Below are calculated values of band gap and formation energy for 9 crystals that contain germanium. The calculations used RPBE+D3 in VASP.

| crystal | band gap (eV) | formation energy (eV/atom) |
|---|---|---|
| SiGeO4 (C2) | 3.85 | -2.08 |
| Si2GeSnO8 (P1) | 3.08 | -2.03 |
| Zn2Cd2SiGeS8 (C2/m) | 0.24 | -0.51 |
| ZnCdGeS4 (Imma) | 0.17 | -0.45 |
| GeS2 (I-42d) | 2.39 | -0.40 |
| GeS2 (P4_2/nmc) | 1.14 | -0.37 |
| GeS2 (Pa-3) | 0.00 | -0.02 |
| Si2GeC (R3m) | 0.00 | 0.37 |
| ZnGeN2 (P-6m2) | 0.00 | 0.72 |

Sorting by formation energy roughly sorts by band gap in the opposite direction. The match is not exact. GeS2 (I-42d) and Zn2Cd2SiGeS8 do not fit the tendency. The formation energy is -0.40 eV/atom for GeS2 (I-42d) and -0.51 eV/atom for Zn2Cd2SiGeS8. The band gap is 2.39 eV for GeS2 (I-42d) and 0.24 eV for Zn2Cd2SiGeS8, so the band gap of GeS2 (I-42d) is larger.

The band gaps here come from RPBE+D3. Such values are usually smaller than measured ones.